# Mean nearest-neighbour distance, density of states near the Fermi level and density across crystals of two elements

Calculations with PBEsol in the unnamed plane-wave code gave the mean nearest-neighbour distance, density of states near the Fermi level and density listed here. The table holds 7 crystals of two elements. The mean atomic mass does not depend on the method. It follows from the formula.

| crystal | mean nearest-neighbour distance (Å) | mean atomic mass (u) | DOS within 0.2 eV of the Fermi level (states/eV per atom) | density (g/cm³) |
|---|---|---|---|---|
| HfO (P-62m) | 2.1533 | 97.24 | 0.03 | 13.18 |
| Mn3As2 (C2/m) | 2.4124 | 62.93 | 0.87 | 7.86 |
| VC (Cmcm) | 1.9854 | 31.48 | 0.51 | 6.40 |
| Zn3As2 (Pn-3m) | 2.5268 | 69.20 | 0.20 | 5.78 |
| GeSn (P3m1) | 2.6237 | 95.67 | 0.15 | 5.51 |
| CuC6 (P6/mmm) | 1.5562 | 19.37 | 0.24 | 3.72 |
| SiC (I-4m2) | 1.8110 | 20.05 | 0.22 | 3.16 |

- The highest density of states near the Fermi level in the table belongs to Mn3As2. The lowest belongs to HfO.
- Crystals with a higher mean atomic mass mostly have a lower density of states near the Fermi level.
- The tendency does not hold for Mn3As2 and CuC6. The mean atomic mass is 62.93 u for Mn3As2 and 19.37 u for CuC6. The density of states near the Fermi level is 0.87 states/eV per atom for Mn3As2 and 0.24 states/eV per atom for CuC6, so higher for Mn3As2.